The 8 crystals of space group P3m1 in the table below are compared by their longitudinal speed of sound, elastic constant C44 and mean nearest-neighbour distance, which were computed with UPET 0.3.1 at the PET-OMat-S level.

| crystal | longitudinal speed of sound (km/s) | C44 (GPa) | mean nearest-neighbour distance (Å) |
|---|---|---|---|
| Al2In4Sb3As3 | 4.0 | 21 | 2.66 |
| Cd4Hg2Se5S | 3.3 | 13 | 2.66 |
| InNi3AgBi | 3.6 | 21 | 2.65 |
| Cd2HgS3 | 3.7 | 15 | 2.58 |
| Al4In2AsP5 | 6.0 | 34 | 2.42 |
| B6Sb5As | 6.0 | 78 | 2.23 |
| Hf2TiCN2 | 6.5 | 171 | 2.21 |
| Mg3CdO4 | 6.4 | 39 | 2.01 |

Of all the crystals in the table, Hf2TiCN2 has the highest elastic constant C44 at 171 GPa, while Cd4Hg2Se5S has the lowest elastic constant C44 at 13 GPa. Crystals with a higher elastic constant C44 tend to have a higher longitudinal speed of sound as well, although this is a general tendency and not a strict rule. One exception can be seen when comparing InNi3AgBi with Cd2HgS3. Although InNi3AgBi has the higher elastic constant C44 (21 GPa against 15 GPa), its longitudinal speed of sound of 3.6 km/s is lower than that of Cd2HgS3, which is 3.7 km/s.

These calculations cannot tell whether every one of these crystals can be produced, and some of them are known only as hypothetical structures.